**Fermi velocity and mean nearest-neighbour distance of crystals that contain nickel**

Listed here are 9 crystals that contain nickel with their Fermi velocity and mean nearest-neighbour distance, as calculated with PBEsol in ABINIT.

\begin{tabular}{lrrr}
\hline
crystal & structure & mean Fermi velocity (×10⁵ m/s) & mean nearest-neighbour distance (Å) \\
\hline
TiAlNi2 & Heusler & 3.1 & 2.5236 \\
NiCu & WC type & 3.5 & 2.4657 \\
Nb3Ni & Cu3Au type & 3.6 & 2.8207 \\
NiMo3 & Cu3Au type & 5.4 & 2.7081 \\
NiW3 & Cu3Au type & 5.4 & 2.7306 \\
NiI & rock salt & 6.1 & 2.6757 \\
AlNi & R-3m & 6.5 & 2.4815 \\
NiSnSb & half-Heusler & 6.6 & 2.7166 \\
MgNiSb & half-Heusler & 6.8 & 2.6045 \\
\hline
\end{tabular}

Sorting the crystals by Fermi velocity brings no clear order into their mean nearest-neighbour distance. The largest mean nearest-neighbour distance in the table belongs to Nb3Ni (2.8207 Å), the smallest to NiCu (2.4657 Å).